This page collects 11 crystals that contain strontium together with their volume per atom, density and formation energy, which we calculated with PBEsol using VASP. Note on the columns: the mean atomic mass follows from the formula alone and does not depend on the calculations.

```
crystal      structure  volume per atom (Å³)  density (g/cm³)  formation energy (eV/atom)  mean atomic mass (u)
Ba3SrRu2O9       P-3m1                14.163            6.611                      -2.152                    56
Sr2CuBrO2         R-3m                21.837            4.445                      -2.154                    58
SrCaZr2O6        I-42m                13.354            5.050                      -3.381                    41
Sr2NbInO6       P4/mmm                13.661            5.822                      -2.638                    48
SrCa3In2Pd4         P1                23.015            6.228                      -0.685                    86
Sr2TiNbO6         I4/m                12.360            5.535                      -3.154                    41
Sr2TaInO6         I4/m                13.361            7.047                      -2.787                    57
SrCaZrMoO6        Pmmm                13.043            5.231                      -2.857                    41
Sr2AlSbO6        Fm-3m                11.750            5.935                      -2.655                    42
BaSrLi2P2         Imm2                23.172            3.592                      -0.966                    50
Sr2Cu3Br2O4     I4/mmm                18.032            4.937                      -1.520                    54
```

There is a general tendency for the formation energy to be higher in crystals whose volume per atom is larger, with some exceptions. The tendency does not hold for SrCaZr2O6 and Sr2AlSbO6. Although the volume per atom of SrCaZr2O6 is larger (13.354 Å³ against 11.750 Å³), its formation energy is lower than that of Sr2AlSbO6 (-3.381 eV/atom against -2.655 eV/atom). SrCa3In2Pd4 shows the highest formation energy in this set, -0.685 eV/atom, and SrCaZr2O6 the lowest, -3.381 eV/atom.